### Crystals that contain chromium: density and minimum optical phonon frequency

I calculated the density and minimum optical phonon frequency of 13 crystals that contain chromium with PBE in the unnamed plane-wave code, and the results are in the table below.

```json
[
  {"crystal": "TaCrC2", "structure": "P4/mmm", "density (g/cm³)": 10.34, "min. optical phonon at Γ (cm⁻¹)": 164.44},
  {"crystal": "Nb3Cr2N5", "structure": "C2/m", "density (g/cm³)": 7.44, "min. optical phonon at Γ (cm⁻¹)": -75.55},
  {"crystal": "CrSb", "structure": "NiAs type", "density (g/cm³)": 7.05, "min. optical phonon at Γ (cm⁻¹)": 131.13},
  {"crystal": "CrAgTe2", "structure": "R3m", "density (g/cm³)": 6.50, "min. optical phonon at Γ (cm⁻¹)": 51.59},
  {"crystal": "Ti4CrFe2Ni", "structure": "R3m", "density (g/cm³)": 6.48, "min. optical phonon at Γ (cm⁻¹)": 158.26},
  {"crystal": "Cr2CN", "structure": "P4/mmm", "density (g/cm³)": 6.23, "min. optical phonon at Γ (cm⁻¹)": 104.02},
  {"crystal": "CrAgSe2", "structure": "R3m", "density (g/cm³)": 6.15, "min. optical phonon at Γ (cm⁻¹)": 40.92},
  {"crystal": "CrWO6", "structure": "P4/mmm", "density (g/cm³)": 5.28, "min. optical phonon at Γ (cm⁻¹)": -563.42},
  {"crystal": "CrFeO3", "structure": "R-3", "density (g/cm³)": 5.17, "min. optical phonon at Γ (cm⁻¹)": 147.13},
  {"crystal": "VCr2AlO6", "structure": "R3", "density (g/cm³)": 4.74, "min. optical phonon at Γ (cm⁻¹)": 232.73},
  {"crystal": "Cr2CdS4", "structure": "spinel", "density (g/cm³)": 4.18, "min. optical phonon at Γ (cm⁻¹)": 92.38},
  {"crystal": "ZnCr2S4", "structure": "spinel", "density (g/cm³)": 3.91, "min. optical phonon at Γ (cm⁻¹)": 123.14},
  {"crystal": "CsLiCrO4", "structure": "F-43m", "density (g/cm³)": 3.05, "min. optical phonon at Γ (cm⁻¹)": -37.44}
]
```

The density does not follow the minimum optical phonon frequency in any obvious pattern here. For the 4 crystals that contain oxygen, the average density is 4.56 g/cm³. For all the others it is 6.48 g/cm³. The lowest density belongs to CsLiCrO4, at 3.05 g/cm³. The highest belongs to TaCrC2, at 10.34 g/cm³.

Keep in mind that volumes from PBE are usually slightly larger than measured, so the densities here are likely a bit too low. Where a phonon frequency in the table is negative, read it as imaginary. The structure is then not stable in this form.